For 12 films that contain cobalt we collect here the density of states near the Fermi level, maximum atomic spin moment and work function, obtained from calculations with RPBE in SIESTA 5.4.2. The geometries used here come from an earlier relaxation with PBE.

| crystal | crystal structure | film | DOS within 0.2 eV of the Fermi level (states/eV per atom) | max. spin moment of an atom (μB) | work function (eV) |
|---|---|---|---|---|---|
| Co3Ni2PtIr2(100) | – | 10 Å, Pt at the surface | 1.3 | 1.86 | 4.611 |
| AlCo3Ni2Ir2(100) | – | 10 Å, Al at the surface | 1.3 | 1.78 | 4.221 |
| Co3Ni2RhIr2(100) | – | 10 Å, Rh at the surface | 1.3 | 1.83 | 4.359 |
| Co2NiIr(100) | – | 10 Å, Co at the surface | 1.2 | 1.99 | 4.199 |
| CoAg(11-20) | WC type | 5.4 Å | 1.2 | 1.88 | 3.844 |
| Co3Mo(10-10) | P6_3/mmc | 4.4 Å | 1.2 | 1.59 | 4.106 |
| Co2Pd(11-20) | CdI2 type | 6.6 Å | 1.1 | 2.00 | 4.026 |
| Fe3Co2Ni(010) | Cmmm | 17.5 Å | 0.9 | 3.02 | 4.259 |
| CoCu(10-10) | P-3m1 | 4.4 Å | 0.9 | 1.83 | 4.484 |
| FeCo(010) | Cmmm | 12.1 Å | 0.9 | 2.89 | 4.473 |
| VCo2Si(110) | Heusler | 4.0 Å | 0.8 | 0.45 | 4.241 |
| CoAuSe4(010) | P2_1/c | 12.0 Å | 0.6 | 1.12 | 4.852 |

The maximum atomic spin moment is largest for Fe3Co2Ni(010) (3.02 μB) and smallest for VCo2Si(110) (0.45 μB). No clear connection between the maximum atomic spin moment and the work function emerges from these data.